# Table of formation energy and mean nearest-neighbour distance for crystals of space group P4/mmm

For 10 crystals of space group P4/mmm, we calculated the formation energy and mean nearest-neighbour distance with MACE-MPA-0, using MACE. The results are collected in the table below.

| crystal | formation energy (eV/atom) | mean nearest-neighbour distance (Å) |
|---|---|---|
| Y2AlRuO6 | -2.5724 | 2.03 |
| Sr2ZrPbO6 | -2.5551 | 2.28 |
| Ba2NbAsO6 | -2.5137 | 2.20 |
| BaCa2Sn3O9 | -2.2640 | 2.21 |
| TiPbSeO2 | -1.6822 | 2.29 |
| Y2PBr3 | -1.6017 | 2.82 |
| Ti2CuIr | -0.4617 | 2.67 |
| TaNbCo6 | -0.1966 | 2.58 |
| Al2Cu | -0.0208 | 2.53 |
| Co7Cu | 0.0477 | 2.47 |

The formation energy and the mean nearest-neighbour distance broadly follow each other in this table: where one is higher, the other is mostly larger. Compare Co7Cu and Y2PBr3: Co7Cu has a higher formation energy, 0.0477 eV/atom against -1.6017 eV/atom, and still its mean nearest-neighbour distance of 2.47 Å is smaller than the 2.82 Å of Y2PBr3.